Calculated minimum direct gap and formation energy of crystals that contain oxygen

Below, 11 crystals that contain oxygen are compared by their minimum direct gap and formation energy, each calculated with PBE as implemented in GPAW.

| crystal | structure | minimum direct gap (eV) | formation energy (eV/atom) |
|---|---|---|---|
| HfSi3O8 | C2 | 5.131 | -2.80 |
| LaLuO3 | P2_1/m | 4.117 | -3.38 |
| ZrHfO4 | Cmmm | 3.663 | -3.43 |
| KScHf2O6 | Amm2 | 3.618 | -3.06 |
| Al3InO6 | R3 | 3.595 | -2.55 |
| NaNO3 | R-3c | 3.281 | -0.95 |
| La2CrO6 | I-42m | 2.490 | -2.77 |
| Zn2As2O7 | C2/m | 2.183 | -1.23 |
| ZnCr2O4 | I4_1/amd | 1.349 | -1.86 |
| CaZn3O4 | Pm | 1.287 | -1.73 |
| CeIn2PbO6 | R32 | 0.617 | -1.83 |

Broadly, crystals with a higher formation energy tend to have a smaller minimum direct gap. Still, there are departures from the trend, such as NaNO3 and ZnCr2O4. Here NaNO3 has the higher formation energy, at -0.95 eV/atom against -1.86 eV/atom, while its minimum direct gap is larger, at 3.281 eV against 1.349 eV. A similar case is HfSi3O8 compared with ZrHfO4. Although the formation energy of HfSi3O8 is higher (-2.80 eV/atom versus -3.43 eV/atom), its minimum direct gap is larger, at 5.131 eV compared with 3.663 eV.